Calculated values of density of states near the Fermi level and Fermi velocity, crystals of two elements

The table lists the density of states near the Fermi level and Fermi velocity of 15 crystals of two elements, calculated with WC in GPAW 26.7.0. The calculations use geometries relaxed earlier with PBEsol. Mean atomic masses are taken from the chemical formulas, not from the calculations.

| crystal | structure | DOS within 0.2 eV of the Fermi level (states/eV per atom) | mean Fermi velocity (×10⁵ m/s) | mean atomic mass (u) |
|---|---|---|---|---|
| Ni3Pd | Cu3Au type | 1.6 | 2.633 | 71 |
| CoRh | R-3m | 1.6 | 3.521 | 81 |
| HfTa3 | Cmmm | 1.5 | 3.805 | 180 |
| Cr3Ge | Cu3Au type | 1.4 | 2.349 | 57 |
| Co3Pd | Cu3Au type | 1.1 | 3.242 | 71 |
| Fe3Co | P4/mmm | 0.7 | 2.836 | 57 |
| AgW3 | Cmmm | 0.6 | 5.441 | 165 |
| Ga3Co | P4/mmm | 0.5 | 6.158 | 67 |
| CuS | P4_2/mmc | 0.4 | 6.450 | 48 |
| MnS | NiAs type | 0.4 | 2.599 | 43 |
| SiGe | I-4m2 | 0.4 | 13.208 | 50 |
| ZrN | rock salt | 0.3 | 10.527 | 53 |
| Cu2Au | I4/mmm | 0.3 | 10.466 | 108 |
| TaB | Cmcm | 0.2 | 6.295 | 96 |
| YBi | rock salt | 0.2 | 7.627 | 149 |

The Fermi velocity mostly decreases as the density of states near the Fermi level increases, with some exceptions. One exception is HfTa3 compared with MnS. Its density of states near the Fermi level of 1.5 states/eV per atom exceeds the 0.4 states/eV per atom of MnS, while its Fermi velocity of 3.805 ×10⁵ m/s is higher than the 2.599 ×10⁵ m/s of MnS.

The tendency also fails for SiGe relative to TaB. The density of states near the Fermi level of SiGe is higher (0.4 states/eV per atom compared with 0.2 states/eV per atom), whereas its Fermi velocity is higher, with 13.208 ×10⁵ m/s compared with 6.295 ×10⁵ m/s. At 13.208 ×10⁵ m/s, the Fermi velocity of SiGe is the highest in the set. The Fermi velocity of Cr3Ge, 2.349 ×10⁵ m/s, is the lowest.